**Calculated maximum gap near the Fermi level and maximum atomic spin moment of point defects in crystals that contain chlorine**

In the table below are the maximum gap near the Fermi level and maximum atomic spin moment of 7 point defects in crystals that contain chlorine. These values were not taken from elsewhere but calculated by us with PBE in Quantum ESPRESSO. We took the crystal structures as relaxed earlier with PBEsol.

```
crystal   crystal structure                                                                defect  max. gap near the Fermi level (eV)  max. spin moment of an atom (μB)
Sr2NCl                 R-3m  Sr vacancy, +1% biaxial strain in the (0001) plane, cell of 27 atoms                                 1.9                               0.5
BaCSNCl              P2_1/m                                                              12.5% As                                 1.6                               0.2
LiCl              rock salt                                      H interstitial, cell of 33 atoms                                 2.7                               0.6
K6BrCl5                C2/m                                                                 10% S                                 4.0                               0.8
Ca2NCl                 R-3m                                            Ge-doped, cell of 28 atoms                                 1.1                               0.3
K2PdCl4              P4/mmm                                            Sb-doped, cell of 28 atoms                                 1.7                               0.3
Rb2PtCl6              Fm-3m                                                              16.7% Se                                 0.5                               0.4
```

In most cases, the crystals whose maximum atomic spin moment is larger are also those whose maximum gap near the Fermi level is larger. Against this trend, Rb2PtCl6 with 16.7% Se combines a larger maximum atomic spin moment than BaCSNCl with 12.5% As (0.4 μB versus 0.2 μB) with a maximum gap near the Fermi level that is smaller (0.5 eV versus 1.6 eV). The largest maximum gap near the Fermi level in the table belongs to K6BrCl5 with 10% S (4.0 eV), and the smallest to Rb2PtCl6 with 16.7% Se (0.5 eV).